Effective hole mass, effective electron mass, formation energy and band gap across crystals of space group C2/c

The table below lists the effective hole mass, effective electron mass, formation energy and band gap of 9 crystals of space group C2/c, calculated with r2SCAN in GPAW 26.7.0.

| crystal | hole mass (mₑ) | electron mass (mₑ) | formation energy (eV/atom) | band gap (eV) |
|---|---|---|---|---|
| MgTi2ZnO6 | 3.5 | 2.518 | −2.8278 | 3.979 |
| Ta2O5 | 3.8 | 2.029 | −3.0809 | 3.618 |
| Na3BS3 | 1.9 | 1.567 | −1.1460 | 2.965 |
| Hf2N2O | 0.7 | 0.771 | −2.4015 | 2.506 |
| AgSbS2 | 1.1 | 0.601 | −0.2817 | 1.579 |
| LuYSi2O7 | 2.6 | 0.513 | −3.4539 | 5.380 |
| Al2Ge2O7 | 4.7 | 0.402 | −2.4424 | 4.427 |
| CsAlS2 | 1.9 | 0.338 | −1.5798 | 4.104 |
| SiGe2SnO8 | 1.4 | 0.285 | −2.0208 | 2.672 |

The band gap ranges from 1.579 eV for AgSbS2 up to 5.380 eV for LuYSi2O7. In most cases, a crystal with a larger band gap also has a larger effective hole mass, though this should be read as a tendency rather than a strict rule. The tendency does not hold for LuYSi2O7 and Ta2O5. With a larger band gap (5.380 eV against 3.618 eV), LuYSi2O7 still has a smaller effective hole mass (2.6 mₑ against 3.8 mₑ).